The table lists the band gap and mean nearest-neighbour distance of 6 sheets that contain aluminium. All values were calculated with PBEsol+D3(BJ) in GPAW.

```
crystal               form  band gap (eV)  mean nearest-neighbour distance (Å)
Al2TeSe       single layer          1.375                                2.535
AlGa5Te3Se3   single layer          1.436                                2.495
Al2NCl        single layer          2.400                                1.939
Al4Ga2Te3Se3  single layer          1.442                                2.510
Al2SeS            2 layers          1.546                                2.370
AlGaTeSe      single layer          1.558                                2.503
```

The mean nearest-neighbour distance is largest for Al2TeSe and smallest for Al2NCl. The band gap tends to fall as the mean nearest-neighbour distance rises. Compare Al4Ga2Te3Se3 and AlGa5Te3Se3. The mean nearest-neighbour distance is 2.510 Å for Al4Ga2Te3Se3 and 2.495 Å for AlGa5Te3Se3. The band gap of Al4Ga2Te3Se3, 1.442 eV, is nevertheless larger than that of AlGa5Te3Se3, 1.436 eV.